Each row is one of 10 films with (110) faces. The band gap, ionisation energy and electron affinity come from calculations with PBE. The program was PySCF 2.15.1. Before these calculations, each crystal structure had been relaxed with PBEsol.

```json
[
  {"crystal": "ScIn2N3(110)", "crystal structure": "–", "film": "11 Å, Sc at the surface", "band gap (eV)": 0.644, "ionisation energy (eV)": 3.4, "electron affinity (eV)": 2.8},
  {"crystal": "GeSnTeSe(110)", "crystal structure": "P4mm", "film": "5.9 Å", "band gap (eV)": 0.857, "ionisation energy (eV)": 4.2, "electron affinity (eV)": 3.4},
  {"crystal": "Pb3TeSe2(110)", "crystal structure": "I4/mmm", "film": "6.2 Å", "band gap (eV)": 0.991, "ionisation energy (eV)": 4.3, "electron affinity (eV)": 3.3},
  {"crystal": "Pb3TeSeS(110)", "crystal structure": "I4mm", "film": "9.3 Å", "band gap (eV)": 0.727, "ionisation energy (eV)": 4.4, "electron affinity (eV)": 3.7},
  {"crystal": "PbS(110)", "crystal structure": "rock salt", "film": "8.3 Å", "band gap (eV)": 1.241, "ionisation energy (eV)": 4.5, "electron affinity (eV)": 3.2},
  {"crystal": "In2AsP(110)", "crystal structure": "–", "film": "8 Å, As at the surface", "band gap (eV)": 1.168, "ionisation energy (eV)": 4.8, "electron affinity (eV)": 3.6},
  {"crystal": "CdSe(110)", "crystal structure": "zinc blende", "film": "10.7 Å", "band gap (eV)": 1.352, "ionisation energy (eV)": 5.6, "electron affinity (eV)": 4.2},
  {"crystal": "ZnSe(110)", "crystal structure": "zinc blende", "film": "8.0 Å", "band gap (eV)": 2.052, "ionisation energy (eV)": 5.6, "electron affinity (eV)": 3.5},
  {"crystal": "AlP(110)", "crystal structure": "zinc blende", "film": "15.5 Å", "band gap (eV)": 1.221, "ionisation energy (eV)": 5.8, "electron affinity (eV)": 4.5},
  {"crystal": "SnS2(110)", "crystal structure": "I-42d", "film": "12.2 Å", "band gap (eV)": 1.513, "ionisation energy (eV)": 6.5, "electron affinity (eV)": 5.0}
]
```

Here band gap and ionisation energy mostly rise together. A larger band gap usually comes with a higher ionisation energy. Compare CdSe(110) and AlP(110). CdSe(110) has the larger band gap, 1.352 eV against 1.221 eV. But its ionisation energy, 5.6 eV, is lower than the 5.8 eV of AlP(110).

PbS(110) has a band gap of 1.241 eV, and AlP(110) one of 1.221 eV. That is nearly the same. Yet the ionisation energy is 4.5 eV for PbS(110) and 5.8 eV for AlP(110). 3 crystals in the table contain tellurium. Their mean band gap is 0.858 eV. The rest average 1.313 eV.